## Screening of single layers by band gap and electron affinity

The table below lists the band gap and electron affinity of 9 single layers, all calculated with MS2 in GPAW. All calculations start from structures relaxed earlier with rev-vdW-DF2.

```
crystal   band gap (eV)  electron affinity (eV)
BN                  4.9                   0.977
Ge2SeS              1.4                   3.316
WSe2                1.7                   3.566
Ge2TeSe             0.6                   3.725
GeSnTe2             0.7                   3.807
MoTe2               1.1                   3.867
GeSnS2              1.0                   3.880
BP                  1.2                   3.986
Al2Ge2S5            0.2                   5.350
```

At the top of the range, the band gap of BN is largest, at 4.9 eV. At the bottom sits Al2Ge2S5, with 0.2 eV. The band gap and the electron affinity pull in opposite directions. A larger band gap usually means a smaller electron affinity. Not every crystal fits, though. BP has a band gap of 1.2 eV against 0.6 eV for Ge2TeSe, but its electron affinity, at 3.986 eV, is larger than the 3.725 eV of Ge2TeSe.